Crystals that contain cadmium: Debye temperature, Young's modulus, bulk modulus and Poisson's ratio

For 10 crystals that contain cadmium, we compute the Debye temperature, Young's modulus, bulk modulus and Poisson's ratio with PET-OMAD-S, using UPET, and collect the results in the table below.

| crystal | structure | elastic Debye temperature (K) | Young's modulus (GPa) | bulk modulus (GPa) | Poisson's ratio |
|---|---|---|---|---|---|
| Zn2CdSe3 | I-4m2 | 233.96 | 60 | 58 | 0.3264 |
| Ca2MgCd3Sb4 | Cm | 216.81 | 56 | 43 | 0.2836 |
| CdPbTeSe | R3m | 180.40 | 56 | 50 | 0.3141 |
| CdTe | rock salt | 185.70 | 54 | 49 | 0.3161 |
| ZnCd4Se3S2 | Cm | 209.08 | 49 | 56 | 0.3560 |
| BeCd3TeSe3 | P3m1 | 200.86 | 48 | 52 | 0.3467 |
| CdCuS2 | C2/m | 227.18 | 47 | 57 | 0.3634 |
| Cd2HgS3 | Imm2 | 191.32 | 44 | 60 | 0.3767 |
| ZnCd3Te2Se2 | Cmm2 | 182.05 | 44 | 47 | 0.3461 |
| ZnCd2Te3 | Pm | 176.53 | 44 | 42 | 0.3288 |

As a rule, the table shows a lower Young's modulus for crystals whose Poisson's ratio is higher. Compared with ZnCd2Te3, ZnCd4Se3S2 goes against the trend. It has a higher Poisson's ratio, 0.3560 instead of 0.3288, and still its Young's modulus of 49 GPa is higher than the 44 GPa of ZnCd2Te3. Averaged over the 3 crystals that contain sulfur, the Poisson's ratio is 0.3654. For the remaining crystals, the mean is 0.3231. The Poisson's ratio is almost the same for Zn2CdSe3 (0.3264) and ZnCd2Te3 (0.3288). Their Young's moduli, 60 GPa and 44 GPa, are clearly different.